The data set covers 6 crystals that contain aluminium. Their volume per atom and net spin moment per atom are computed values, from PBEsol calculations run in the unnamed code.

| crystal | volume per atom (Å³) | net moment per atom (μB) |
|---|---|---|
| Ti2Al5Co2Rh5 (P4mm) | 13.0 | 0.0 |
| Li2VAlO4 (Pmmn) | 9.7 | 0.2 |
| Y2V2AlSb (Amm2) | 21.2 | 0.5 |
| Al2Co3Pt3 (Fmmm) | 13.0 | 0.6 |
| Mn6AlAuC2 (P4/mmm) | 11.1 | 1.0 |
| EuAl3Pt (I4mm) | 19.6 | 1.4 |

Sorting by volume per atom does not bring the values of net spin moment per atom into any recognisable order. Y2V2AlSb has the largest volume per atom of all entries, at 21.2 Å³. At the other end is Li2VAlO4, with 9.7 Å³.